# Calculated Fermi velocity and maximum atomic spin moment of crystals of three elements

Below are 9 crystals of three elements with their Fermi velocity and maximum atomic spin moment, all computed with PBE+D2 using Quantum ESPRESSO. The calculations use structures relaxed previously with PBE.

```
crystal  structure  mean Fermi velocity (×10⁵ m/s)  max. spin moment of an atom (μB)
Ti2MnFe     P4/mmm                             3.9                              0.76
TiAlCo2     P4/mmm                             3.0                              0.52
MnCo2Sb    Heusler                             5.4                              3.42
AlCoAg        P3m1                             3.0                              1.26
AlCoNi        P3m1                             2.3                              1.42
AlCoCu        P3m1                             2.5                              1.29
MnPd2Sb    Heusler                             5.7                              4.05
Mn2TeSe        R3m                             1.7                              4.30
MnNi2Sb    Heusler                             4.3                              3.57
```

The table shows no clear relation between Fermi velocity and maximum atomic spin moment. The Fermi velocity is highest for MnPd2Sb (5.7 ×10⁵ m/s) and lowest for Mn2TeSe (1.7 ×10⁵ m/s). Mean Fermi velocity: 5.1 ×10⁵ m/s for the 3 crystals that contain antimony, 2.7 ×10⁵ m/s for the remaining ones.